We calculated the mean nearest-neighbour distance and surface energy of 10 films that contain nitrogen with SevenNet-0, using SevenNet. The values are collected below.

```
crystal	crystal structure	film	mean nearest-neighbour distance (Å)	surface energy (J/m²)
ZrHfCN(11-20)	R3m	9.7 Å	2.20	2.5
ZrHfNbN3(11-20)	P3m1	4.8 Å	2.14	2.1
Ti2N(001)	I4_1/amd	6.6 Å	2.02	1.9
YScAlN3(11-20)	P3m1	9.5 Å	2.06	1.5
CdSiN2(010)	Pna2_1	10.0 Å	1.85	1.5
TaW2N3(10-10)	P-62c	13.0 Å	2.13	1.3
Mg2SbN3(100)	Cmc2_1	5.1 Å	2.01	1.2
HfN(001)	rock salt	15.9 Å	2.20	1.1
Sn3N4(0001)	P6_3/m	3.4 Å	2.05	0.8
Sr3CrN3(0001)	P6_3/m	7.9 Å	2.11	0.3
```

No clear trend connects the surface energy with the mean nearest-neighbour distance here.